Density and volume per atom of crystals of space group Pmc2_1: calculated values

Below are 16 crystals of space group Pmc2_1. Their density and volume per atom were computed at the r2SCAN level with the unnamed code. Note on the mass column: it comes from the formula alone, not from the calculations.

```
crystal    mean atomic mass (u)  density (g/cm³)  volume per atom (Å³)
ScBN2                     20.95              3.6                  9.66
AlInP2                    50.94              3.7                 22.97
GaBP2                     35.62              3.8                 15.61
MgZnSe2                   61.91              4.2                 24.52
MoSnO5                    42.09              4.4                 15.95
Zn2SO                     44.70              4.9                 15.29
Ga2SbP                    73.05              5.0                 24.22
Zr2S3O                    49.10              5.1                 16.04
GaInAs2                   83.60              5.4                 25.50
InCuSnO4                  51.58              6.8                 12.57
InAgSnO4                  57.91              7.3                 13.17
NiPdSiGe                  66.46              7.9                 14.00
HfTiPb2N4                 87.10              8.5                 16.99
HfPdSi2                   85.27              8.6                 16.37
InAuSnO4                  70.64              8.9                 13.23
WMoC2                     75.95             12.2                 10.38
```

There is a general trend between the mean atomic mass and the density. It is not strict, but a higher mean atomic mass mostly means a higher density. An example against the trend is MgZnSe2 compared with Zr2S3O. With 61.91 u against 49.10 u, MgZnSe2 has the higher mean atomic mass. Its density, however, is lower: 4.2 g/cm³ against 5.1 g/cm³. Why is MgZnSe2 less dense than Zr2S3O? It is not because its atoms are lighter, since they are heavier. Its atoms simply occupy more space: 24.52 Å³ for MgZnSe2 against 16.04 Å³ for Zr2S3O. That difference in volume accounts for the lower density.